## Table of calculated Fermi velocity, lattice parameter a and minimum optical phonon frequency for crystals with the Heusler structure that contain palladium

Calculations with r2SCAN in GPAW were carried out for 10 crystals with the Heusler structure that contain palladium. The table gives the resulting Fermi velocity, lattice parameter a and minimum optical phonon frequency.

| crystal | mean Fermi velocity (×10⁵ m/s) | a (Å) | min. optical phonon at Γ (cm⁻¹) |
|---|---|---|---|
| LiCdPd2 | 10.6 | 6.281 | 121 |
| LiGa2Pd | 11.4 | 6.109 | 143 |
| LiIn2Pd | 11.1 | 6.555 | 119 |
| LiPd2As | 5.9 | 6.107 | 96 |
| LiPdSn2 | 8.3 | 6.736 | 70 |
| Al2CdPd | 7.2 | 6.373 | 63 |
| LiAl2Pd | 11.2 | 6.073 | 200 |
| LiPd2Ge | 7.7 | 6.036 | 124 |
| LiGaPd2 | 6.7 | 6.009 | 143 |
| LiPd2Sn | 9.2 | 6.307 | 111 |

The highest minimum optical phonon frequency in the table belongs to LiAl2Pd (200 cm⁻¹), the lowest to Al2CdPd (63 cm⁻¹). Across the table, the lattice parameter a tends to decrease as the minimum optical phonon frequency increases, though not in every case. Not every pair follows the trend, however. LiCdPd2 has a higher minimum optical phonon frequency than LiPd2As, with 121 cm⁻¹ compared with 96 cm⁻¹, but its lattice parameter a of 6.281 Å is larger than the 6.107 Å of LiPd2As. Along the series LiAl2Pd 200 cm⁻¹, LiGa2Pd 143 cm⁻¹, LiIn2Pd 119 cm⁻¹, in which a single element is exchanged for the one below it in its group, the minimum optical phonon frequency becomes smaller at each step.